Density and bulk modulus of crystals of space group P4/mmm

Listed here are 8 crystals of space group P4/mmm with their density and bulk modulus, as calculated with SevenNet-l3i5 in SevenNet 0.13.0. The column of mean atomic mass needs no calculation, since the formula fixes it.

| crystal | mean atomic mass (u) | density (g/cm³) | bulk modulus (GPa) |
|---|---|---|---|
| Ta2AlRu3 | 115.35 | 12.6 | 252.8 |
| Fe7Pd6Pt | 87.47 | 10.3 | 157.5 |
| Co7Cu | 59.51 | 9.0 | 155.6 |
| Ti2CuPt | 88.59 | 9.7 | 153.6 |
| Sr3Zr2SnO9 | 47.20 | 5.4 | 150.3 |
| CsZr2BiO6 | 62.03 | 6.9 | 144.9 |
| Mn6GeSn | 65.12 | 8.0 | 102.2 |
| NaAgO | 48.95 | 5.1 | 52.8 |

A higher bulk modulus mostly goes with a higher density in this table. Sr3Zr2SnO9 has a higher bulk modulus than Mn6GeSn (150.3 GPa against 102.2 GPa), yet its density is lower: 5.4 g/cm³ against 8.0 g/cm³. Averaged over the 3 crystals that contain oxygen, the bulk modulus comes to 116.0 GPa, against 164.3 GPa for the rest.